## Computed defect formation energy and outward shift of the neighbours for niobium vacancies

The following table holds 16 niobium vacancies together with their defect formation energy and outward shift of the neighbours, all calculated by me with PBE in the unnamed code.

```
crystal,crystal structure,defect,defect formation energy (eV),mean outward shift of neighbours (Å)
NbN,WC type,"Nb vacancy, −0.5% biaxial strain in the (0001) plane, cell of 35 atoms",3.367,0.110
BaSrNb2O6,P4/mmm,"Nb vacancy, cell of 29 atoms",2.349,0.211
NbCr2,cubic Laves,"Nb vacancy, cell of 23 atoms",4.172,-0.038
TaNb3P4,Pm,"Nb vacancy (site 2 of 3), cell of 31 atoms",2.258,-0.488
Hf3NbC4,R-3m,"Nb vacancy, cell of 31 atoms",7.205,0.076
HfNbW2C3,R3m,"Nb vacancy, cell of 27 atoms",4.744,0.039
Ta3NbN4,Cmm2,"Nb vacancy, cell of 31 atoms",3.414,0.094
Nb2AlC,P6_3/mmc,"Nb vacancy, cell of 31 atoms",3.978,-0.004
NbC,NiAs type,"Nb vacancy, cell of 35 atoms",4.929,0.043
Nb6AlSiC4,P-6m2,"Nb vacancy (site 1 of 3), cell of 47 atoms",3.612,0.003
Ba3Nb2ZnO9,P-3m1,"Nb vacancy, cell of 29 atoms",15.494,0.227
NbWSeS3,–,"Nb vacancy, sheet, cell of 35 atoms",6.547,0.072
TaNbC,C2/m,"Nb vacancy, +1.5% biaxial strain in the (11-20) plane, cell of 23 atoms",4.721,0.064
TiNb3N4,P-6m2,"Nb vacancy (site 1 of 2), cell of 31 atoms",3.682,0.083
Nb2AsP,Imm2,"Nb vacancy (next to 4 As and 2 P), +2% biaxial strain in the (001) plane, cell of 35 atoms",3.780,-0.043
Ta2NbN3,P-6,"Nb vacancy, cell of 35 atoms",3.747,0.060
```

The defect formation energy is highest for the Nb vacancy in Ba3Nb2ZnO9, with 15.494 eV, and lowest for the Nb vacancy in TaNb3P4, with 2.258 eV. Sorting the crystals by defect formation energy does not bring their outward shift of the neighbours into any recognisable order. The defect energies are for neutral defects, with atoms exchanged with the pure elements.